## Table of Debye temperature and mean nearest-neighbour distance for crystals of space group P-3m1

The table lists 11 crystals of space group P-3m1 with their Debye temperature and mean nearest-neighbour distance. All values were calculated with PBEsol in VASP 6.6.1.

| crystal | elastic Debye temperature (K) | mean nearest-neighbour distance (Å) |
|---|---|---|
| TiMoN2 | 859 | 2.1280 |
| Ce2TiO6 | 515 | 2.1578 |
| ZrNb2MoN4 | 723 | 2.1984 |
| YSc2N3 | 771 | 2.2872 |
| SnP | 215 | 2.4183 |
| Al3FeNi2 | 456 | 2.4465 |
| NaCrS2 | 435 | 2.5096 |
| Al3RhRu2 | 544 | 2.5715 |
| Sc2AlNi3 | 421 | 2.5816 |
| AgPdSn2 | 198 | 2.7386 |
| Ca3Tl2Cd | 200 | 3.2726 |

In most cases, a crystal with a higher Debye temperature has a smaller mean nearest-neighbour distance. This is a tendency, not a law. Among the departures from this tendency is Al3RhRu2. Its Debye temperature of 544 K exceeds the 215 K of SnP, whereas its mean nearest-neighbour distance (2.5715 Å) is larger than the 2.4183 Å found for SnP. The Debye temperature averages 784 K over the 3 crystals that contain nitrogen. Over the other crystals it averages 373 K.